The table below lists the density of states near the Fermi level and work function of 9 films with (110) faces, all of which I calculated with AM05 in SIESTA. For the geometry of each crystal I used structures relaxed earlier with PBE.

```
crystal	crystal structure	film	DOS within 0.2 eV of the Fermi level (states/eV per atom)	work function (eV)
Zr2CN(110)	P4/mmm	7.0 Å	0.3	2.752
SrAg2(110)	Imma	4.1 Å	0.3	2.446
In2TeSe(110)	P4/mmm	15.3 Å	0.5	4.240
Ta2Nb4C3(110)	C2/m	9.2 Å	0.6	2.813
LuAu(110)	CsCl type	10.0 Å	0.7	3.027
MnGa(110)	P4/mmm	5.8 Å	0.9	4.351
FeNi2(110)	I4/mmm	5.3 Å	1.2	4.449
TaMo2(110)	Fmmm	3.9 Å	1.3	3.693
Fe2NiRu(110)	P4/mmm	8.4 Å	1.5	4.556
```

I found the largest work function for Fe2NiRu(110), at 4.556 eV, while the smallest belongs to SrAg2(110), at 2.446 eV. Crystals with a higher density of states near the Fermi level mostly have a larger work function as well, though this is a tendency and not a strict rule. For LuAu(110) and In2TeSe(110), the relation is reversed. The density of states near the Fermi level of LuAu(110) is higher (0.7 states/eV per atom against 0.5 states/eV per atom), but its work function is smaller (3.027 eV against 4.240 eV).